### A comparison of maximum zone-centre phonon frequency without LO shift and mean nearest-neighbour distance for crystals of space group P4/mmm

The table below lists the maximum zone-centre phonon frequency without LO shift and mean nearest-neighbour distance of 12 crystals of space group P4/mmm, all of which were calculated with WC in SIESTA 5.4.2.

```
crystal    max. phonon at Γ, no LO shift (cm⁻¹)  mean nearest-neighbour distance (Å)
Cd3BN3                                     1668                               1.9038
ZrTiPb2O6                                   749                               2.1449
NbTeF2                                      560                               2.1933
Sr2NbPbO6                                   741                               2.2144
Sr2ZrPbO6                                   784                               2.2478
NiCu                                        309                               2.4671
LiPSe2                                      378                               2.5918
Cd2Rh                                       235                               2.7135
MgZn                                        231                               2.8124
SrCaAsBr                                    178                               3.0310
SnSb                                        119                               3.0577
AlIn3                                       185                               3.1327
```

Of all the crystals in the table, Cd3BN3 has the highest maximum zone-centre phonon frequency without LO shift at 1668 cm⁻¹, while SnSb has the lowest maximum zone-centre phonon frequency without LO shift at 119 cm⁻¹. In most cases, the crystals with a larger mean nearest-neighbour distance are the ones whose maximum zone-centre phonon frequency without LO shift is lower, so the two properties tend to change in opposite directions. An example that breaks the trend is Sr2ZrPbO6, whose mean nearest-neighbour distance of 2.2478 Å is larger than the 2.1933 Å of NbTeF2, but whose maximum zone-centre phonon frequency without LO shift of 784 cm⁻¹ is higher than the 560 cm⁻¹ of NbTeF2.